## Volume per atom and density for a set of crystals of space group P31m

Listed here are 17 crystals of space group P31m together with their volume per atom and density. The calculations used PBE as implemented in VASP 6.6.1. Unlike the other columns, the mean atomic mass needs no calculation beyond the formula.

```
crystal   volume per atom (Å³)  density (g/cm³)  mean atomic mass (u)
Li3F                      14.4             1.15                  10.0
Be6S                      11.3             1.80                  12.3
AlB2P3                    14.6             2.69                  23.6
Al5BP6                    19.1             2.40                  27.6
Be5Te                     13.8             3.45                  28.8
Be3Se2O                   22.7             2.45                  33.5
ZnBe3Se                   16.3             3.48                  34.3
ScZr2F3                   17.2             4.58                  47.4
Al3BiO3                   20.1             4.00                  48.3
Al5BAs6                   21.7             3.79                  49.6
Al5GaAs6                  23.6             3.84                  54.5
Zn4O                      19.6             4.71                  55.5
Zn2BeSe3                  21.4             4.87                  62.8
AlGa5As6                  23.7             4.82                  68.8
Al2Pt                     15.3             8.99                  83.0
Sn3Se2                    34.8             4.91                 102.8
Bi3Te2S                   30.2             8.38                 152.4
```

On the whole, volume per atom follows mean atomic mass: where the mean atomic mass is higher, the volume per atom tends to be larger. Al2Pt and Be3Se2O go against this: Al2Pt has the higher mean atomic mass of the two (83.0 u against 33.5 u), yet its volume per atom is smaller, 15.3 Å³ against 22.7 Å³. Volume per atom ranges from 11.3 Å³ for Be6S up to 34.8 Å³ for Sn3Se2.

PBE tends to overestimate volumes slightly, and the densities it gives are therefore slightly too low.